Set out below are the maximum zone-centre phonon frequency without LO shift, elastic constant C12, Young's modulus and volume per atom of 12 crystals that contain zinc. Every value was calculated with UPET 0.3.1, using PET-OMat-S.

```
crystal             max. phonon at Γ, no LO shift (cm⁻¹)  C12 (GPa)  Young's modulus (GPa)  volume per atom (Å³)
ZnBe4Pd (F-43m)                                      766      70.89                 259.35                   9.8
ZnCo6P4 (P-6m2)                                      458     139.72                 218.42                  11.3
YZnFeO4 (R3m)                                        627     108.21                 150.34                  12.9
Zn2Al3Ni5 (P4/mmm)                                   340     140.06                 138.33                  12.0
ZnBe3SeS3 (R3m)                                      605      43.66                 126.13                  16.6
LaZn3C2 (P6/mmm)                                     294      90.19                 118.70                  14.1
Zn8Co5 (I-43m)                                       252      97.02                 116.11                  12.8
Zn2Cu5 (R-3m)                                        239      90.34                 105.25                  12.5
Zn2HgSeS2 (P3m1)                                     306      38.17                  63.72                  23.5
Zn3Hg3SeS5 (P3m1)                                    309      41.39                  59.06                  24.0
Zn5CuTe6 (P3m1)                                      191      37.20                  46.65                  28.9
Zn2CuAuGe2 (R3m)                                     211      71.82                  45.24                  17.8
```

A higher Young's modulus tends to accompany a higher maximum zone-centre phonon frequency without LO shift in this table. Compare Zn8Co5 with Zn3Hg3SeS5. With 116.11 GPa against 59.06 GPa, Zn8Co5 has a higher Young's modulus, yet its maximum zone-centre phonon frequency without LO shift of 252 cm⁻¹ is lower than the 309 cm⁻¹ of Zn3Hg3SeS5. At 259.35 GPa, the Young's modulus of ZnBe4Pd is the highest in the table, whereas that of Zn2CuAuGe2, at 45.24 GPa, is the lowest. A mean Young's modulus of 65.71 GPa is found for the 3 crystals that contain copper, and one of 138.91 GPa for the remaining crystals.